In the unnamed code, we ran r2SCAN calculations on 6 films with (110) faces that contain oxygen. The table holds the resulting minimum direct gap and surface energy.

| crystal | crystal structure | film | minimum direct gap (eV) | surface energy (J/m²) |
|---|---|---|---|---|
| V2Cd2O7(110) | C2/m | 16.6 Å | 3.144 | 0.54 |
| TiO2(110) | P4_2/mnm | 13.0 Å | 2.484 | 0.61 |
| BSbO4(110) | I4_1/amd | 6.7 Å | 2.091 | 1.38 |
| PaYO4(110) | I4_1/amd | 5.7 Å | 3.311 | 1.45 |
| HfSiO4(110) | I4_1/amd | 7.0 Å | 4.867 | 1.51 |
| Li2SiO3(110) | Cmc2_1 | 4.6 Å | 4.882 | 1.68 |

Of all crystals in the table, Li2SiO3(110) has the largest minimum direct gap (4.882 eV), and BSbO4(110) has the smallest minimum direct gap (2.091 eV). On the whole, the minimum direct gap rises with the surface energy: where the surface energy is higher, the minimum direct gap is mostly larger too. BSbO4(110) and V2Cd2O7(110) go against this tendency. The surface energy is 1.38 J/m² for BSbO4(110) and 0.54 J/m² for V2Cd2O7(110), so it is higher for BSbO4(110), but the minimum direct gap of BSbO4(110) is smaller: 2.091 eV compared with 3.144 eV.